## Computed volume per atom, elastic constant C33 and density for crystals of space group P-3m1 that contain tellurium

We tabulate the volume per atom, elastic constant C33 and density for 9 crystals of space group P-3m1 that contain tellurium. Every entry was calculated. The method is PBE+D3(BJ), and the program is VASP 6.6.1.

```
crystal      volume per atom (Å³)  C33 (GPa)  density (g/cm³)
NbTeSe                     23.406      60.90              7.1
SnBi2Sb2Te7                32.257      56.16              7.2
ReTeSe                     21.364      65.94             10.2
SbTe                       31.070      59.74              6.7
HfSnTe4                    30.106      39.22              7.4
HfTiTe4                    26.757      61.05              7.6
GaInTeSe                   29.570      40.60              5.5
ReTeS                      19.954      74.55              9.6
Hf2TeSe3                   25.230      43.42              7.9
```

The elastic constant C33 mostly falls as the volume per atom grows. A few crystals may break this pattern. SnBi2Sb2Te7 and HfSnTe4 go against this tendency. SnBi2Sb2Te7 has the larger volume per atom, 32.257 Å³ against 30.106 Å³. Yet its elastic constant C33 is higher, 56.16 GPa against 39.22 GPa.

The highest elastic constant C33 belongs to ReTeS, with 74.55 GPa. The lowest belongs to HfSnTe4, with 39.22 GPa. The 3 crystals that contain hafnium have a mean elastic constant C33 of 47.90 GPa. The remaining crystals average 59.65 GPa.